Films that contain cobalt: work function and net spin moment per atom

We calculate the work function and net spin moment per atom of 18 films that contain cobalt. We use optB88-vdW and run the calculations in SIESTA. The table below shows the results. All structures are first relaxed with PBEsol. Only then do we compute the values.

| crystal | crystal structure | film | work function (eV) | net moment per atom (μB) |
|---|---|---|---|---|
| CoNiRu(0001) | – | 12 Å, Ru at the surface | 5.241 | 0.61 |
| CoNiCu(0001) | – | 12 Å, Cu at the surface | 5.185 | 0.73 |
| FeCo4Ru(001) | – | 8 Å, Ru at the surface | 5.030 | 1.44 |
| CoNiPt(010) | Imm2 | 8.9 Å | 4.948 | 0.95 |
| CoRu(001) | – | 12 Å, Ru at the surface | 4.939 | 0.36 |
| CoNi2(0001) | – | 12 Å, Ni at the surface | 4.910 | 0.99 |
| Co4NiPt2(100) | C2/m | 12.7 Å | 4.884 | 1.20 |
| FeCo2(001) | – | 8 Å, Fe at the surface | 4.870 | 1.92 |
| CoNi2Cu2(110) | I4/mmm | 7.0 Å | 4.734 | 0.56 |
| Co2B(101) | I4/mcm | 6.4 Å | 4.732 | 0.67 |
| CdCoIrSi(110) | P4mm | 8.0 Å | 4.698 | 0.16 |
| MnFeCo4(001) | – | 8 Å, Mn at the surface | 4.694 | 2.00 |
| CoPdGe(100) | P4/nmm | 5.4 Å | 4.675 | 0.29 |
| CoRuSi2(100) | P2_1 | 4.6 Å | 4.670 | 0.00 |
| Fe2CoPd(001) | Cmcm | 4.0 Å | 4.636 | 2.02 |
| CrCo2Si(110) | Heusler | 3.9 Å | 4.560 | 0.61 |
| MnCo3Ru2(001) | – | 12 Å, Mn at the surface | 4.486 | 0.73 |
| CoPd(100) | Pmmn | 6.6 Å | 4.423 | 1.10 |

The net spin moment per atom of Fe2CoPd(001) is 2.02 μB. This is the largest value here. The smallest value belongs to CoRuSi2(100), at 0.00 μB. The work function neither rises nor falls in any clear way with the net spin moment per atom here. The 4 crystals that contain iron have a mean net spin moment per atom of 1.84 μB. The others have a mean of 0.64 μB.